# Calculated work function, mean nearest-neighbour distance and surface energy for films that contain copper

The work function, mean nearest-neighbour distance and surface energy of 12 films that contain copper, calculated at the r2SCAN level with VASP, are listed in the table.

| crystal | crystal structure | film | work function (eV) | mean nearest-neighbour distance (Å) | surface energy (J/m²) |
|---|---|---|---|---|---|
| CrCuS2(11-20) | R3m | 5.2 Å | 5.298 | 2.245 | 0.8 |
| Cu2GeSe3(010) | Imm2 | 11.7 Å | 4.777 | 2.348 | 0.3 |
| Ni2Cu3(001) | C2/m | 3.9 Å | 4.610 | 2.408 | 2.6 |
| Al3CoNiCu(010) | Amm2 | 6.1 Å | 4.754 | 2.446 | 1.7 |
| NiCu2Ag(110) | P4mm | 5.7 Å | 4.699 | 2.448 | 1.6 |
| Al3NiCuPt(110) | P4mm | 4.2 Å | 4.856 | 2.483 | 1.3 |
| Cu2Ag(10-10) | P-3m1 | 4.7 Å | 4.486 | 2.489 | 1.3 |
| ZnCuTe2(11-20) | P3m1 | 6.2 Å | 5.467 | 2.534 | 0.4 |
| AlCuAg2(010) | Cm | 8.9 Å | 4.020 | 2.542 | 1.3 |
| Cu2AgPt(110) | Pmm2 | 8.8 Å | 4.867 | 2.588 | 1.3 |
| Ti2AlCu(001) | P2_1/m | 15.0 Å | 4.120 | 2.621 | 2.6 |
| Ti2Cu(001) | I4/mmm | 21.2 Å | 3.970 | 2.683 | 2.8 |

A broad inverse correlation between surface energy and work function is observed, with a higher surface energy mostly going together with a smaller work function. One counterexample is found in Al3CoNiCu(010), whose surface energy is higher than that of AlCuAg2(010) (1.7 J/m² against 1.3 J/m²) while its work function is larger (4.754 eV against 4.020 eV). A further exception was found for CrCuS2(11-20) and Cu2GeSe3(010). The higher surface energy was obtained for CrCuS2(11-20) (0.8 J/m² against 0.3 J/m²), yet its work function (5.298 eV) is larger than that of Cu2GeSe3(010) (4.777 eV). The work functions range from 3.970 eV for Ti2Cu(001) to 5.467 eV for ZnCuTe2(11-20).